**Crystals of space group R-3 that contain oxygen: lattice parameter c and mean nearest-neighbour distance**

This page collects calculated values of lattice parameter c and mean nearest-neighbour distance for 10 crystals of space group R-3 that contain oxygen. All calculations were carried out in SIESTA with AM05.

```
crystal    c (Å)  mean nearest-neighbour distance (Å)
La2CdSiO6  13.23                                1.974
In2CdSiO6  13.31                                1.924
TaAg2SbO6  13.70                                2.065
LiTaO3     14.36                                1.960
CdGeO3     14.98                                1.977
CdSnO3     14.99                                2.109
Sc2GaInO6  15.17                                2.046
CaSnO3     15.31                                2.128
ScInO3     15.37                                2.074
La2O3      16.66                                2.381
```

The mean nearest-neighbour distances range from 1.924 Å for In2CdSiO6 to 2.381 Å for La2O3. A larger lattice parameter c usually goes with a larger mean nearest-neighbour distance in this table. One departure concerns CdGeO3 and TaAg2SbO6. The lattice parameter c is 14.98 Å for CdGeO3 and 13.70 Å for TaAg2SbO6, while the mean nearest-neighbour distance is 1.977 Å and 2.065 Å respectively, so the mean nearest-neighbour distance of CdGeO3 is smaller despite the larger lattice parameter c.